The table below lists the minimum direct gap and effective electron mass of 9 crystals of three elements, which I calculated with GLLB-SC in GPAW. Structure relaxation was done earlier, with PBE. The mean atomic mass needs no calculation beyond the formula itself.

| crystal | minimum direct gap (eV) | electron mass (mₑ) | mean atomic mass (u) |
|---|---|---|---|
| GaInN2 (Pmn2_1) | 1.02 | 0.09 | 53.1 |
| Ge3Sn3N8 (R3) | 1.45 | 0.15 | 49.0 |
| CaMg2Sb2 (P-3m1) | 2.50 | 0.33 | 66.4 |
| Ca2NF (P-3m1) | 4.03 | 0.45 | 28.3 |
| Ba2MgBr6 (P-3m1) | 6.30 | 0.46 | 86.5 |
| Ba2NF (P-3m1) | 3.63 | 0.70 | 76.9 |
| Rb2TeCl6 (Fm-3m) | 4.33 | 0.79 | 56.8 |
| NaIO4 (I4_1/a) | 4.59 | 0.81 | 35.6 |
| Cs3Sb2Cl9 (P321) | 3.92 | 1.16 | 68.7 |

On the whole, the minimum direct gap is larger where the effective electron mass is larger. One pair that does not fit is Cs3Sb2Cl9 (effective electron mass 1.16 mₑ, minimum direct gap 3.92 eV) and Ba2MgBr6 (effective electron mass 0.46 mₑ, minimum direct gap 6.30 eV). The effective electron mass of Cs3Sb2Cl9 is larger, and still its minimum direct gap is smaller. I get the largest effective electron mass for Cs3Sb2Cl9, at 1.16 mₑ, and the smallest effective electron mass for GaInN2, at 0.09 mₑ.